# Computed minimum direct gap, electron affinity and ionisation energy of films that contain arsenic

Here are 11 films that contain arsenic with their minimum direct gap, electron affinity and ionisation energy, calculated with LDA using SIESTA. All structures had been relaxed beforehand with PBEsol.

```
crystal             crystal structure    film  minimum direct gap (eV)  electron affinity (eV)  ionisation energy (eV)
Al3In2SbAs4(11-20)                R3m   6.3 Å                    0.342                   4.899                     5.2
Al2GaIn2As5(010)                   Cm   6.2 Å                    0.672                   4.927                     5.2
BaSrZnAs2(11-20)                 P3m1   8.7 Å                    0.913                   2.698                     3.6
Al2InAsN2(11-20)                 P3m1   3.5 Å                    1.960                   3.881                     5.7
GaAlAs2(11-20)                    R3m   8.0 Å                    1.488                   4.262                     5.3
AlBAsN(11-20)                     R3m   6.5 Å                    1.287                   3.985                     5.1
AlGaAsN(11-20)                   P3m1  10.6 Å                    0.368                   4.243                     4.6
GaIn2AsP2(11-20)                 P3m1   8.2 Å                    1.302                   4.087                     5.3
B2SbAs(11-20)                     R3m   8.9 Å                    0.570                   4.798                     5.1
Ga3AsN2(100)                     Imm2   6.9 Å                    1.482                   4.112                     5.4
Ga2AsCl(100)                   Pmn2_1   4.0 Å                    1.377                   4.152                     5.3
```

On the whole, the minimum direct gap rises with the ionisation energy in this table. Compare Al3In2SbAs4(11-20) with BaSrZnAs2(11-20). The ionisation energy of Al3In2SbAs4(11-20) is higher (5.2 eV against 3.6 eV), and still its minimum direct gap of 0.342 eV is smaller than that of BaSrZnAs2(11-20), which is 0.913 eV. The largest minimum direct gap belongs to Al2InAsN2(11-20) (1.960 eV), while Al3In2SbAs4(11-20) has the smallest (0.342 eV).